Listed are 13 crystals that contain germanium with their effective electron mass and mean nearest-neighbour distance, as calculated with r2SCAN in VASP. Mean atomic masses are taken from the formulas, not from the calculations.

| crystal | electron mass (mₑ) | mean nearest-neighbour distance (Å) | mean atomic mass (u) |
|---|---|---|---|
| Si5GeN8 (Cc) | 0.50 | 1.734 | 23.22 |
| Mg2TiGeO6 (R3) | 1.58 | 1.928 | 26.51 |
| ZrSi2GeO8 (C2) | 0.62 | 1.659 | 29.00 |
| Mg4GeSnO8 (P2/m) | 0.34 | 1.977 | 29.75 |
| SiGe5N8 (Pm) | 0.29 | 1.805 | 35.95 |
| ZrGeO4 (Cmmm) | 0.40 | 1.941 | 37.98 |
| ZrHfGeO6 (P3m1) | 1.25 | 2.087 | 48.70 |
| SiGePb2O8 (C2/m) | 0.16 | 1.875 | 53.59 |
| Si5GeSn2 (Cmm2) | 0.32 | 2.445 | 56.31 |
| HfGeO3 (cubic perovskite) | 0.30 | 2.201 | 59.82 |
| Ga2CdGeAs4 (I-42m) | 0.03 | 2.470 | 78.02 |
| Ge8Te5Se3 (Cm) | 0.32 | 2.719 | 91.00 |
| Zr4NiPt3Ge4 (R3m) | 1.28 | 2.607 | 108.28 |

The largest mean nearest-neighbour distance is found for Ge8Te5Se3 and the smallest mean nearest-neighbour distance for ZrSi2GeO8, at 2.719 Å and 1.659 Å. A larger mean nearest-neighbour distance generally goes with a higher mean atomic mass in this set.

The trend does not hold for Mg4GeSnO8 and SiGePb2O8. With 1.977 Å against 1.875 Å, the mean nearest-neighbour distance of Mg4GeSnO8 is larger, while its mean atomic mass, 29.75 u against 53.59 u, is lower. The tendency also fails for Mg2TiGeO6 and SiGe5N8. With mean nearest-neighbour distance values of 1.928 Å and 1.805 Å, Mg2TiGeO6 has the larger mean nearest-neighbour distance, yet its mean atomic mass, 26.51 u, is lower than that of SiGe5N8, 35.95 u.